# Comparison of density, volume per atom and formation energy across crystals of space group P3m1 that contain arsenic

This table collects the density, volume per atom and formation energy of 9 crystals of space group P3m1 that contain arsenic. The values come from PET-MAD-S 1.6 calculations carried out in UPET. Unlike the other columns, the mean atomic mass requires no calculation, only the formula.

```
crystal     mean atomic mass (u)  density (g/cm³)  volume per atom (Å³)  formation energy (eV/atom)
AlGa2BAs4                   59.6            4.828                20.503                     −0.2358
Ga4SbAs3                    78.2            5.338                24.319                     −0.3575
In3As2N                     84.7            5.930                23.723                     −0.0834
Ga3SbAsN                    70.0            5.643                20.593                     −0.0479
Cd4BiAsCl2                 100.6            5.259                31.751                     −0.4088
Ga5In3As8                   80.8            5.377                24.946                     −0.3822
AlGaIn2As4                  78.3            5.073                25.616                     −0.4192
Al3AsN2                     30.6            3.734                13.630                     −0.9034
Al2GaAs2P                   50.8            3.824                22.041                     −0.5890
```

Crystals with a larger volume per atom tend to have a higher mean atomic mass as well. An exception is AlGaIn2As4. With a larger volume per atom than In3As2N (25.616 Å³ and 23.723 Å³), it has the lower mean atomic mass (78.3 u and 84.7 u). For the 3 entries that contain nitrogen, the mean volume per atom comes to 19.315 Å³. For the rest it is 24.863 Å³. The largest volume per atom in the table belongs to Cd4BiAsCl2 (31.751 Å³), the smallest to Al3AsN2 (13.630 Å³).